The table below lists the band gap, density and volume per atom of 9 crystals of four elements. All values were calculated with TM in VASP 6.6.1.

<table>
<tr><th>crystal</th><th>band gap (eV)</th><th>density (g/cm³)</th><th>volume per atom (Å³)</th></tr>
<tr><td>Ga2CuPS2 (I-4m2)</td><td>0.59</td><td>4.35</td><td>19.0</td></tr>
<tr><td>MgZrInIr (F-43m)</td><td>0.78</td><td>9.90</td><td>17.7</td></tr>
<tr><td>Ta2WMoP4 (Pmm2)</td><td>0.00</td><td>10.68</td><td>14.9</td></tr>
<tr><td>Ba2AgSbO6 (I4/m)</td><td>0.76</td><td>6.87</td><td>14.5</td></tr>
<tr><td>Ba2ScTaO6 (Fm-3m)</td><td>3.19</td><td>7.06</td><td>14.0</td></tr>
<tr><td>RbKNb2O6 (I4mm)</td><td>1.62</td><td>5.06</td><td>13.3</td></tr>
<tr><td>Ba2TaAlO6 (Fm-3m)</td><td>3.63</td><td>7.59</td><td>12.7</td></tr>
<tr><td>YSc2InN4 (Cmmm)</td><td>0.83</td><td>5.77</td><td>12.6</td></tr>
<tr><td>LuAl2BiO6 (P4/mmm)</td><td>2.96</td><td>8.68</td><td>10.2</td></tr>
</table>

Broadly, the volume per atom moves against the band gap: a larger band gap mostly goes with a smaller volume per atom. Ba2ScTaO6 and YSc2InN4 show an exception. The band gap is larger for Ba2ScTaO6 (3.19 eV, against 0.83 eV for YSc2InN4), yet the volume per atom of Ba2ScTaO6 is larger: 14.0 Å³ against 12.6 Å³. Another case that does not follow the tendency involves Ba2TaAlO6 and LuAl2BiO6. With 3.63 eV, the band gap of Ba2TaAlO6 is larger than the 2.96 eV of LuAl2BiO6, while the volume per atom of Ba2TaAlO6 is larger, 12.7 Å³ against 10.2 Å³.